In this example, 6 crystals of space group R3m that contain oxygen are compared. Their density of states near the Fermi level and net spin moment per atom were calculated with PBE, using CP2K. No calculation is needed for the mean atomic mass, since it follows from the formula of each crystal.

```json
[
  {"crystal": "TiV3O6", "DOS within 0.2 eV of the Fermi level (states/eV per atom)": 0.4, "mean atomic mass (u)": 29.67, "net moment per atom (μB)": 0.09},
  {"crystal": "ZrRuPb2O6", "DOS within 0.2 eV of the Fermi level (states/eV per atom)": 0.3, "mean atomic mass (u)": 70.27, "net moment per atom (μB)": 0.20},
  {"crystal": "HfCrNO", "DOS within 0.2 eV of the Fermi level (states/eV per atom)": 0.4, "mean atomic mass (u)": 65.12, "net moment per atom (μB)": 0.25},
  {"crystal": "RuPbO3", "DOS within 0.2 eV of the Fermi level (states/eV per atom)": 0.5, "mean atomic mass (u)": 71.25, "net moment per atom (μB)": 0.32},
  {"crystal": "FeAgSO", "DOS within 0.2 eV of the Fermi level (states/eV per atom)": 0.6, "mean atomic mass (u)": 52.94, "net moment per atom (μB)": 0.68},
  {"crystal": "MnCdO2", "DOS within 0.2 eV of the Fermi level (states/eV per atom)": 0.2, "mean atomic mass (u)": 49.84, "net moment per atom (μB)": 1.22}
]
```

The density of states near the Fermi level does not follow the net spin moment per atom in any clear way for the crystals listed here. The smallest net spin moment per atom in this set, 0.09 μB, belongs to TiV3O6, and the largest net spin moment per atom, 1.22 μB, belongs to MnCdO2.